# Computed formation energy, effective electron mass and band gap of crystals of space group Pm

For 12 crystals of space group Pm, the formation energy, effective electron mass and band gap listed in the table are results of calculations carried out with CP2K 2026.2 at the PBE level. The column of mean atomic masses derives from the formulas and not from the calculations.

```
crystal	formation energy (eV/atom)	mean atomic mass (u)	electron mass (mₑ)	band gap (eV)
Ge3PbTe2SeS	-0.27	98.92	0.204	0.3
ZrHfTi2Se8	-1.12	83.10	0.420	0.3
Ta2NbSbO10	-2.29	52.61	0.764	1.0
Al3Ga3In2N8	-0.62	39.49	0.176	1.0
Si2GeSn3N8	-0.05	42.64	0.240	1.3
Al2Ga3InN6	-0.66	38.50	0.175	1.5
HfSi2Ge2SnN8	-0.49	43.62	0.308	1.8
Al3Ga2InN6	-0.82	34.94	0.211	1.9
ScGa2BN4	-0.72	31.41	0.332	2.2
Al5InN6	-1.12	27.81	0.269	2.3
ScAl2GaN4	-1.19	28.08	0.270	2.9
YAl3O6	-3.02	26.58	0.671	3.5
```

Of the crystals in the table, Ta2NbSbO10 has the largest effective electron mass, at 0.764 mₑ, while Al2Ga3InN6 has the smallest, at 0.175 mₑ. On the whole, the formation energy and the effective electron mass move in opposite directions: where the formation energy is higher, the effective electron mass is usually smaller. A counterexample is provided by Si2GeSn3N8, whose formation energy is higher than that of Al2Ga3InN6 (-0.05 eV/atom against -0.66 eV/atom) while its effective electron mass is larger (0.240 mₑ against 0.175 mₑ). The 8 crystals that contain nitrogen have a mean effective electron mass of 0.248 mₑ, compared with 0.515 mₑ for the remainder.